Calculations with PET-MAD-S 1.6+D3(BJ) in UPET give the density, formation energy and volume per atom of the 6 crystals of space group P-31m shown in the table. Mean atomic masses derive from the formulas, not from the calculations.

| crystal | density (g/cm³) | mean atomic mass (u) | formation energy (eV/atom) | volume per atom (Å³) |
|---|---|---|---|---|
| GeBiTe3 | 6.6 | 133 | -0.224 | 33.270 |
| BiI3 | 5.8 | 147 | -0.796 | 42.312 |
| MgSn2Br6 | 4.4 | 82 | -1.236 | 31.024 |
| MgPb2Br6 | 5.3 | 102 | -1.402 | 32.010 |
| CaLiAlF6 | 3.0 | 21 | -3.571 | 11.659 |
| Li2ZrF6 | 3.7 | 24 | -3.728 | 10.795 |

The volume per atom ranges from 10.795 Å³ for Li2ZrF6 to 42.312 Å³ for BiI3. Crystals with a larger volume per atom generally have a higher mean atomic mass. The tendency does not hold for CaLiAlF6 and Li2ZrF6: the volume per atom of CaLiAlF6 is larger (11.659 Å³ against 10.795 Å³), while its mean atomic mass is lower (21 u against 24 u).